Films that contain strontium compared by electron affinity, mean nearest-neighbour distance and minimum direct gap

The table lists electron affinity, mean nearest-neighbour distance and minimum direct gap for 9 films that contain strontium, calculated with r2SCAN+D3(BJ) in the unnamed code.

| crystal | crystal structure | film | electron affinity (eV) | mean nearest-neighbour distance (Å) | minimum direct gap (eV) |
|---|---|---|---|---|---|
| SrAgBiSe3(010) | P2_1/m | 10.4 Å | 3.9 | 2.740 | 1.7 |
| SrCaSbI(110) | P4/mmm | 13.2 Å | 3.0 | 3.184 | 0.7 |
| Sr2SnO4(110) | Cmce | 13.0 Å | 2.5 | 2.137 | 3.0 |
| Sr2HfSnO6(100) | I4/m | 5.6 Å | 2.1 | 2.079 | 3.7 |
| Sr5TeSe4(001) | I4/m | 6.3 Å | 2.0 | 3.095 | 2.8 |
| Sr2N(11-20) | R-3m | 7.6 Å | 2.0 | 2.374 | 0.2 |
| RbSrCO3F(11-20) | P-6m2 | 13.2 Å | 1.3 | 1.837 | 4.3 |
| SrO2(100) | Cmcm | 5.2 Å | 1.2 | 1.820 | 3.0 |
| SrCaO4(100) | I422 | 12.1 Å | 1.0 | 1.822 | 3.0 |

SrAgBiSe3(010) has the largest electron affinity in the table (3.9 eV), and SrCaO4(100) has the smallest electron affinity (1.0 eV). Crystals with a larger mean nearest-neighbour distance tend to have a larger electron affinity.

The tendency fails for Sr5TeSe4(001) compared with Sr2SnO4(110). Its mean nearest-neighbour distance is larger (3.095 Å against 2.137 Å), but its electron affinity is smaller (2.0 eV against 2.5 eV). Averaged over the 5 crystals that contain oxygen, the electron affinity is 1.6 eV, against 2.7 eV for the rest.